The following table holds 10 point defects in crystals that contain zirconium. For each of them the density of states near the Fermi level and distance to the site's neighbours were calculated with PBE, and the program used was GPAW.

\begin{tabular}{lrrrr}
\hline
crystal & crystal structure & defect & DOS within 0.4 eV of the Fermi level (states/eV per atom) & mean distance to neighbours (Å) \\
\hline
Zr5Ge3 & P6\_3/mcm & 8.33\% Ga & 0.554 & 2.9696 \\
ZrGa2 & Cmmm & 12.5\% Zn & 0.413 & 2.9259 \\
ZrCdCu2 & Heusler & Pd-doped, cell of 32 atoms & 0.442 & 2.8106 \\
BaZrAl4Ge4 & P2/m & 12.5\% In & 0.392 & 2.7085 \\
ZrTi3Si4 & Pm & 16.7\% V & 0.465 & 2.6614 \\
ZrN & rock salt & F-doped, cell of 32 atoms & 0.333 & 2.4886 \\
ZrTiC2 & R-3m & 12.5\% P & 0.216 & 2.4076 \\
Zr2BC & R-3m & Nb-doped, cell of 28 atoms & 0.370 & 2.3307 \\
ZrTaC2 & R-3m & Hf-doped, cell of 28 atoms & 0.281 & 2.3188 \\
Zr2HfN3 & P-3m1 & 16.7\% C & 0.298 & 2.2913 \\
\hline
\end{tabular}

In most of the table, the distance to the site's neighbours grows with the density of states near the Fermi level, so that a higher density of states near the Fermi level tends to come with a larger distance to the site's neighbours. One exception: ZrTi3Si4 with 16.7% V has a higher density of states near the Fermi level than ZrGa2 with 12.5% Zn (0.465 states/eV per atom against 0.413 states/eV per atom), while its distance to the site's neighbours is smaller (2.6614 Å against 2.9259 Å). The density of states near the Fermi level is highest for Zr5Ge3 with 8.33% Ga, at 0.554 states/eV per atom, and lowest for ZrTiC2 with 12.5% P, at 0.216 states/eV per atom.